Here are 12 films with (001) faces. The columns show ionisation energy, minimum direct gap and electron affinity. These are calculated values. The method is HSE06, and the program is VASP 6.6.1. The crystal structures were relaxed beforehand with PBEsol.

<table>
<tr><th>crystal</th><th>crystal structure</th><th>film</th><th>ionisation energy (eV)</th><th>minimum direct gap (eV)</th><th>electron affinity (eV)</th></tr>
<tr><td>ZrGeO4(001)</td><td>I4_1/a</td><td>5.3 Å</td><td>8.58</td><td>5.606</td><td>3.2</td></tr>
<tr><td>NbInO4(001)</td><td>P2/c</td><td>7.7 Å</td><td>7.62</td><td>4.234</td><td>3.4</td></tr>
<tr><td>SiGeN2O(001)</td><td>P2_1</td><td>9.6 Å</td><td>7.40</td><td>4.427</td><td>3.2</td></tr>
<tr><td>ZrTiO4(001)</td><td>P2/c</td><td>10.2 Å</td><td>7.10</td><td>3.881</td><td>3.2</td></tr>
<tr><td>RbBr(001)</td><td>–</td><td>10 Å, Rb at the surface</td><td>6.69</td><td>5.424</td><td>1.3</td></tr>
<tr><td>TeO2(001)</td><td>P4_32_12</td><td>5.6 Å</td><td>6.67</td><td>2.369</td><td>4.5</td></tr>
<tr><td>Ca2MgO3(001)</td><td>–</td><td>14 Å, Mg at the surface</td><td>6.63</td><td>4.406</td><td>2.3</td></tr>
<tr><td>InAgCl2(001)</td><td>–</td><td>9 Å, Ag at the surface</td><td>6.49</td><td>2.961</td><td>3.5</td></tr>
<tr><td>La2O3(001)</td><td>P-3m1</td><td>12.1 Å</td><td>6.43</td><td>5.565</td><td>1.1</td></tr>
<tr><td>SiGe2Br(001)</td><td>–</td><td>10 Å, H-capped, Br at the surface</td><td>5.84</td><td>1.442</td><td>4.4</td></tr>
<tr><td>Pb3SeS2(001)</td><td>Immm</td><td>12.7 Å</td><td>4.82</td><td>1.502</td><td>3.3</td></tr>
<tr><td>CdSb(001)</td><td>Pbca</td><td>17.1 Å</td><td>4.76</td><td>1.139</td><td>3.8</td></tr>
</table>

There is an inverse trend here. Where the minimum direct gap is larger, the electron affinity is mostly smaller. ZrGeO4(001) and RbBr(001) break this trend. ZrGeO4(001) has the larger minimum direct gap of the two, 5.606 eV against 5.424 eV. Yet its electron affinity is larger: 3.2 eV against 1.3 eV. TeO2(001) and CdSb(001) break the tendency too. TeO2(001) has the larger minimum direct gap, with 2.369 eV against 1.139 eV. Yet its electron affinity is larger. It is 4.5 eV, against 3.8 eV for CdSb(001). The minimum direct gap of ZrGeO4(001) is 5.606 eV. The minimum direct gap of La2O3(001) is 5.565 eV, nearly the same. The electron affinity is 3.2 eV for ZrGeO4(001) and 1.1 eV for La2O3(001). The top value of the electron affinity belongs to TeO2(001): 4.5 eV. The bottom value belongs to La2O3(001): 1.1 eV.